**Films with (11-20) faces: electron affinity, ionisation energy and mean nearest-neighbour distance**

Using Quantum ESPRESSO and PBE, we calculated the electron affinity, ionisation energy and mean nearest-neighbour distance of 9 films with (11-20) faces, and the table that follows lists them for each crystal.

| crystal | crystal structure | film | electron affinity (eV) | ionisation energy (eV) | mean nearest-neighbour distance (Å) |
|---|---|---|---|---|---|
| La2SO2(11-20) | P-3m1 | 8.1 Å | 1.673 | 4.2 | 2.4283 |
| HfAlN2F(11-20) | P-6m2 | 11.6 Å | 3.460 | 4.1 | 1.8763 |
| AlIn2AsP2(11-20) | P3m1 | 8.3 Å | 3.935 | 5.3 | 2.4743 |
| Al2PN(11-20) | P3m1 | 8.7 Å | 3.951 | 5.1 | 1.9882 |
| GaIn2As2P(11-20) | P3m1 | 8.4 Å | 4.009 | 5.1 | 2.5126 |
| Cd2SeS(11-20) | P3m1 | 8.6 Å | 4.310 | 6.0 | 2.5470 |
| Zn3CdO4(11-20) | P3m1 | 5.0 Å | 4.602 | 5.9 | 1.9491 |
| CdS(11-20) | NiAs type | 15.3 Å | 4.945 | 6.0 | 2.6590 |
| Ba2ScTaS6(11-20) | R-3 | 3.5 Å | 5.348 | 5.4 | 2.5094 |

There is a general tendency in the table for the ionisation energy to increase as the electron affinity increases. Not every pair follows the trend. Compare Ba2ScTaS6(11-20) and Cd2SeS(11-20): the electron affinity is 5.348 eV for Ba2ScTaS6(11-20) and 4.310 eV for Cd2SeS(11-20), while the ionisation energy is 5.4 eV and 6.0 eV, so here the ionisation energy is lower for the crystal whose electron affinity is larger. Averaged over the 3 crystals that contain cadmium, the ionisation energy comes to 6.0 eV, compared with 4.9 eV for the rest of the table.